For 8 crystals of space group I4/mmm that contain silicon, the densities of states near the Fermi level were calculated with PBEsol, using Quantum ESPRESSO 7.5, and are collected in the table that follows. The crystal structures used here had previously been relaxed with PBE. The mean atomic mass is given for reference. It is determined by the formula rather than by the calculations.

| crystal | mean atomic mass (u) | DOS within 0.2 eV of the Fermi level (states/eV per atom) |
|---|---|---|
| Pt2Si | 139.41 | 0.253 |
| LaAu2Si2 | 117.80 | 0.280 |
| LaPd2Si2 | 81.58 | 0.520 |
| ZrCo2Si2 | 53.05 | 0.527 |
| HfNi2Si2 | 70.41 | 0.531 |
| HfCo2Si2 | 70.51 | 0.541 |
| LaMn2Si2 | 60.99 | 0.625 |
| HfTi2Si2 | 66.08 | 0.684 |

A higher mean atomic mass is generally accompanied by a lower density of states near the Fermi level in this table. The tendency does not hold in every case. Compare HfCo2Si2 and ZrCo2Si2: the former has the higher mean atomic mass (70.51 u against 53.05 u), but its density of states near the Fermi level is higher (0.541 states/eV per atom against 0.527 states/eV per atom).

The highest density of states near the Fermi level in the table belongs to HfTi2Si2 (0.684 states/eV per atom), the lowest to Pt2Si (0.253 states/eV per atom). The 3 crystals that contain hafnium have a mean density of states near the Fermi level of 0.585 states/eV per atom, the others one of 0.441 states/eV per atom.